The table below lists the calculated maximum gap near the Fermi level and maximum atomic spin moment of 11 point defects in crystals that contain oxygen. All values were obtained with HSE06 in VASP. The geometries were taken from an earlier relaxation with PBEsol.

```
crystal,crystal structure,defect,max. gap near the Fermi level (eV),max. spin moment of an atom (μB)
HfO2,P4_2/nmc,"Er-doped, cell of 24 atoms",3.80,3.382
ScNbSi2O8,I-4m2,"Nb-on-Si antisite (site 1 of 2), cell of 36 atoms",3.62,0.423
SiO2,C2,25% Sb,3.15,0.379
ZrHf3O8,P2/m,"Hf vacancy (site 2 of 2), cell of 23 atoms",2.94,0.678
LaAlO3,R-3c,"Nb-doped, cell of 40 atoms",2.84,1.533
ZrTiPb2O6,I4mm,"Br-doped, cell of 30 atoms",2.62,0.647
ZnCdSiO4,I2_12_12_1,"P-doped, cell of 28 atoms",2.15,0.364
MgZnCdO3,Cm,"Ni-doped, cell of 36 atoms",1.62,1.719
MgNi4O8,R-3m,3.12% N,1.51,1.600
LiNbO3,R3c,"Nb vacancy, cell of 39 atoms",1.34,0.901
Ni2SiO4,spinel,"Sb-doped, cell of 28 atoms",1.05,1.698
```

Of all entries, Sb-doped Ni2SiO4 shows the smallest maximum gap near the Fermi level, 1.05 eV, and Er-doped HfO2 the largest, 3.80 eV. The maximum atomic spin moment does not follow the maximum gap near the Fermi level in any evident way for this set of crystals.